The table lists the density of states near the Fermi level and degree of spin polarisation near the Fermi level of 11 crystals that contain palladium, calculated with PBE in GPAW. Mean atomic masses need no calculation of the kind above. They are read off the chemical formula.

<table>
<tr><th>crystal</th><th>DOS within 0.2 eV of the Fermi level (states/eV per atom)</th><th>degree of spin polarisation (%)</th><th>mean atomic mass (u)</th></tr>
<tr><td>Mn2CoPdSb2 (R3m)</td><td>0.456</td><td>44.8</td><td>86</td></tr>
<tr><td>Mn2PdPt (P4/mmm)</td><td>0.529</td><td>37.0</td><td>103</td></tr>
<tr><td>Fe2Co2NiPd3 (P2/m)</td><td>0.885</td><td>68.5</td><td>76</td></tr>
<tr><td>FeAuPd6 (P4/mmm)</td><td>0.974</td><td>33.1</td><td>111</td></tr>
<tr><td>MnCoNiPd (Pmmm)</td><td>1.100</td><td>31.9</td><td>70</td></tr>
<tr><td>FePdAs (P-62m)</td><td>1.110</td><td>60.4</td><td>79</td></tr>
<tr><td>NiAu2Pd (P4/mmm)</td><td>1.163</td><td>59.7</td><td>140</td></tr>
<tr><td>Co2PdPt (I4/mmm)</td><td>1.196</td><td>70.5</td><td>105</td></tr>
<tr><td>CoNi3PdPt3 (Pmm2)</td><td>1.346</td><td>61.5</td><td>116</td></tr>
<tr><td>CoNiPd2 (P4/mmm)</td><td>1.525</td><td>81.6</td><td>83</td></tr>
<tr><td>Ni3Pd5 (Cmm2)</td><td>1.603</td><td>76.3</td><td>89</td></tr>
</table>

The degree of spin polarisation near the Fermi level and the density of states near the Fermi level tend to rise together: a higher degree of spin polarisation near the Fermi level usually comes with a higher density of states near the Fermi level. The tendency does not hold for Mn2CoPdSb2 and MnCoNiPd. Although Mn2CoPdSb2 has a higher degree of spin polarisation near the Fermi level (44.8 % against 31.9 %), its density of states near the Fermi level of 0.456 states/eV per atom is lower than the 1.100 states/eV per atom of MnCoNiPd.